The table below lists the volume per atom and Poisson's ratio of 8 crystals that contain silicon, as calculated with non-SCC DFTB in DFTB+.

| crystal | volume per atom (Å³) | Poisson's ratio |
|---|---|---|
| SiC (P6_3mc) | 10.542 | 0.140 |
| SiO2 (P3_121) | 12.290 | 0.015 |
| SiC (zinc blende) | 10.534 | 0.143 |
| SiO2 (rutile) | 7.480 | 0.268 |
| Si3N4 (P6_3/m) | 10.465 | 0.348 |
| Si3N4 (I-43d) | 9.511 | 0.313 |
| SiC (wurtzite) | 10.557 | 0.137 |
| SiO2 (P3_221) | 12.293 | 0.016 |

A larger volume per atom is usually accompanied by a lower Poisson's ratio in this table. Not every crystal fits. Si3N4 (P6_3/m) has a larger volume per atom than SiO2 (rutile) (10.465 Å³ against 7.480 Å³), but a higher Poisson's ratio (0.348 against 0.268). Those 3 crystals in the table that contain oxygen average 0.100 in Poisson's ratio, while the others average 0.216.